## Calculated formation energy, mean nearest-neighbour distance and minimum direct gap of crystals that contain scandium

The following 15 crystals that contain scandium were calculated with LDA in CP2K 2026.2, and the table gives their formation energy, mean nearest-neighbour distance and minimum direct gap.

| crystal | structure | formation energy (eV/atom) | mean nearest-neighbour distance (Å) | minimum direct gap (eV) |
|---|---|---|---|---|
| Sc2O3 | R-3c | -3.9166 | 2.039 | 4.3 |
| Sc2GaInO6 | R3 | -2.9039 | 2.006 | 3.3 |
| ScGaO3 | Cm | -2.9400 | 1.931 | 2.9 |
| ScAlIn2O6 | P-6m2 | -2.6677 | 1.985 | 2.5 |
| ScSbO4 | I4_1/amd | -2.2521 | 1.917 | 2.2 |
| ScAlInN3 | Imm2 | -1.2192 | 2.107 | 2.1 |
| Sc2AlGaS6 | R3 | -1.5054 | 2.386 | 1.8 |
| ScInN2 | Pmn2_1 | -1.1008 | 2.087 | 1.7 |
| Sc2GaInS6 | Cm | -1.3873 | 2.379 | 1.5 |
| Sc2AlGaN4 | R3m | -1.6524 | 2.122 | 1.3 |
| Sc3InB2N6 | C2 | -1.0852 | 1.720 | 0.9 |
| ScIn2BN4 | Cm | -0.6170 | 1.827 | 0.7 |
| ScAlTe3 | P3m1 | -0.6401 | 2.726 | 0.6 |
| ScSb3Te2Se4 | R3m | -0.5075 | 2.833 | 0.5 |
| Sc2Sb2Te3Se3 | Pm | -0.7337 | 2.819 | 0.4 |

In this table the formation energy is highest for ScSb3Te2Se4 and lowest for Sc2O3, with values of -0.5075 eV/atom and -3.9166 eV/atom. A higher formation energy mostly goes with a smaller minimum direct gap in this set. A counterexample is ScAlInN3 against Sc2AlGaN4: its formation energy is higher (-1.2192 eV/atom against -1.6524 eV/atom), but its minimum direct gap of 2.1 eV is larger than the 1.3 eV of Sc2AlGaN4. Another case: with formation energy values of -0.6170 eV/atom for ScIn2BN4 and -0.7337 eV/atom for Sc2Sb2Te3Se3, ScIn2BN4 has the higher formation energy, while its minimum direct gap of 0.7 eV is larger than the value of 0.4 eV found for Sc2Sb2Te3Se3. The mean formation energy is -2.9361 eV/atom over the 5 crystals that contain oxygen and -1.0449 eV/atom over all other entries. It is not shown here that all of these crystals are obtainable. Several may exist only on paper.